Calculated mean nearest-neighbour distance and surface energy for films with (10-10) faces

The values in the following table are the mean nearest-neighbour distance and surface energy of 12 films with (10-10) faces. I obtained them from SevenNet-0 calculations carried out in SevenNet.

| crystal | crystal structure | film | mean nearest-neighbour distance (Å) | surface energy (J/m²) |
|---|---|---|---|---|
| AgAu(10-10) | R-3m | 6.8 Å | 2.82 | 0.8 |
| CuPt(10-10) | R-3m | 5.5 Å | 2.59 | 1.8 |
| VP(10-10) | NiAs type | 5.3 Å | 2.38 | 1.3 |
| MgS(10-10) | P6_3mc | 3.5 Å | 2.37 | 0.4 |
| Hf2CN(10-10) | P-3m1 | 8.2 Å | 2.25 | 2.0 |
| MoC(10-10) | NiAs type | 7.6 Å | 2.15 | 2.3 |
| TaMoN2(10-10) | P-3m1 | 7.4 Å | 2.13 | 1.2 |
| Zr2HfN3(10-10) | P-3m1 | 5.5 Å | 2.10 | 2.0 |
| HfTa2C3(10-10) | P-3m1 | 5.5 Å | 2.08 | 3.5 |
| Ta2NbN3(10-10) | P-62m | 9.0 Å | 2.06 | 1.9 |
| V2Tl4O7(10-10) | P-3m1 | 10.5 Å | 1.99 | 0.2 |
| GaCuO2(10-10) | P6_3/mmc | 13.1 Å | 1.89 | 0.6 |

The mean nearest-neighbour distance ranges from 1.89 Å for GaCuO2(10-10) to 2.82 Å for AgAu(10-10). In this table the surface energy and the mean nearest-neighbour distance show no clear relation.